**Computed Fermi velocities of crystals of the Cu3Au type**

For 8 crystals of the Cu3Au type I ran PBEsol calculations in FLEUR. The table gives the resulting Fermi velocities. The geometries come from an earlier r2SCAN relaxation. The mean atomic mass is not computed. I derived it from the formula.

```
crystal	mean Fermi velocity (×10⁵ m/s)	mean atomic mass (u)
YPb3	5.9	177.63
InPt3	3.9	175.01
CoPt3	3.2	161.04
NiPt3	2.9	160.98
Mn3Pb	2.3	93.00
Mn3Sn	1.9	70.88
Mn3Ge	1.4	59.36
Mn3Si	1.6	48.22
```

YPb3 has the highest Fermi velocity in the table, 5.9 ×10⁵ m/s. Mn3Ge has the lowest, 1.4 ×10⁵ m/s. The mean atomic mass and the Fermi velocity tend to rise together in this table.

One exception: Mn3Ge has a higher mean atomic mass than Mn3Si, 59.36 u against 48.22 u, but its Fermi velocity is lower, 1.4 ×10⁵ m/s against 1.6 ×10⁵ m/s. I split the table: 4 crystals contain manganese, with a mean Fermi velocity of 1.8 ×10⁵ m/s. The rest have a mean of 4.0 ×10⁵ m/s.